The table lists the minimum direct gaps of 9 crystals of space group C2/m, calculated with PBEsol in ABINIT 10.8.3. No calculation is needed for the mean atomic mass, which follows from the composition given by the formula.

| crystal | mean atomic mass (u) | minimum direct gap (eV) |
|---|---|---|
| K2LaLuTe4 | 113 | 1.385 |
| Sc3Al3In2N8 | 35 | 1.601 |
| K2LaYTe4 | 102 | 1.431 |
| ZrSi3O8 | 25 | 3.009 |
| KY2AgO4 | 49 | 2.480 |
| CdPb4Te5 | 158 | 0.838 |
| Al2O3 | 20 | 4.844 |
| Sc3Al2N5 | 26 | 1.377 |
| Si2GeSnO8 | 31 | 2.532 |

A larger minimum direct gap is, for most entries, accompanied by a lower mean atomic mass. Compared with Sc3Al2N5, KY2AgO4 combines a larger minimum direct gap (2.480 eV versus 1.377 eV) with a higher mean atomic mass (49 u versus 26 u), contrary to the tendency stated above. The 4 crystals that contain oxygen have a mean minimum direct gap of 3.216 eV, compared with 1.326 eV for the others. K2LaLuTe4 and Sc3Al2N5 have nearly the same minimum direct gap (1.385 eV and 1.377 eV) but clearly different mean atomic masses (113 u and 26 u).